Here is what I got for 15 crystals that contain bismuth. The table lists their formation energy, density and volume per atom, all calculated with PBEsol in VASP.

| crystal | structure | formation energy (eV/atom) | density (g/cm³) | volume per atom (Å³) |
|---|---|---|---|---|
| Ca2AgBiO4 | Pmc2_1 | -1.77 | 6.63 | 14.432 |
| NaLiVBiO6 | R3 | -1.76 | 5.38 | 11.913 |
| GaBiO3 | Imma | -1.58 | 9.31 | 11.656 |
| Li2BiAsO6 | P4/m | -1.23 | 5.90 | 11.086 |
| Li5BiO | F-43m | -0.91 | 3.61 | 17.041 |
| NaBiS2 | Fdd2 | -0.75 | 5.36 | 22.951 |
| Zr2AlBiTe2 | P-4m2 | -0.69 | 8.05 | 23.146 |
| YInPt2Bi | P4/nmm | -0.51 | 11.65 | 22.889 |
| InPd4Bi | P-6m2 | -0.35 | 12.08 | 17.171 |
| SrBiAsS6 | P312 | -0.30 | 4.12 | 25.238 |
| SnBiSbSe4 | I-4m2 | -0.26 | 6.50 | 27.930 |
| Ge2BiSb3S8 | C222 | -0.21 | 5.07 | 22.838 |
| PtBi2 | I4/mmm | -0.12 | 13.94 | 24.342 |
| Sn6BiAs | R3m | 0.00 | 7.56 | 27.343 |
| InTl5Bi6 | I4/mmm | 0.04 | 11.19 | 29.572 |

InTl5Bi6 has the largest volume per atom in the table at 29.572 Å³, and Li2BiAsO6 has the smallest volume per atom at 11.086 Å³. In general, the formation energy and the volume per atom go up together here. Where the formation energy is higher, the volume per atom tends to be larger too.

One case that doesn't fit is Li2BiAsO6 compared with Ca2AgBiO4. The formation energy of Li2BiAsO6 is -1.23 eV/atom and that of Ca2AgBiO4 is -1.77 eV/atom, but the volume per atom of Li2BiAsO6 (11.086 Å³) is smaller than the 14.432 Å³ of Ca2AgBiO4. I get a mean volume per atom of 13.226 Å³ for the 5 crystals that contain oxygen and 24.342 Å³ for all others. Calculations of this kind don't tell you whether all of these crystals can actually be made, and some of them exist only on paper.